With PBEsol in VASP 6.6.1, we calculate the volume per atom, bulk modulus, band gap and Fermi velocity of 8 crystals that contain lithium and list them below.

| crystal | volume per atom (Å³) | bulk modulus (GPa) | band gap (eV) | mean Fermi velocity (×10⁵ m/s) |
|---|---|---|---|---|
| LiHfPd2 (Heusler) | 15.6 | 132.51 | 0.00 | 5.92 |
| Li2InRh (F-43m) | 15.1 | 80.16 | 0.00 | 7.60 |
| Li2PdSb (F-43m) | 15.6 | 76.22 | 0.00 | 8.21 |
| LiMg (P4/mmm) | 19.9 | 26.18 | 0.00 | 9.11 |
| Li2MgCd (F-43m) | 18.8 | 32.42 | 0.00 | 9.38 |
| LiGa2Pd (Heusler) | 14.1 | 98.91 | 0.00 | 10.66 |
| LiCu2Si (Heusler) | 11.5 | 118.04 | 0.00 | 10.70 |
| LiAs (P4/mmm) | 15.7 | 57.78 | 0.00 | 13.52 |

LiHfPd2 has the highest bulk modulus in the table, 132.51 GPa, and LiMg has the lowest bulk modulus, 26.18 GPa. The volume per atom and the bulk modulus mostly move in opposite directions in this table. The tendency fails for LiHfPd2 against LiGa2Pd: the volume per atom of LiHfPd2 is larger (15.6 Å³ versus 14.1 Å³), and still its bulk modulus is higher (132.51 GPa versus 98.91 GPa). A similar volume per atom does not guarantee a similar bulk modulus: LiHfPd2 and LiAs give 15.6 Å³ and 15.7 Å³, but 132.51 GPa and 57.78 GPa.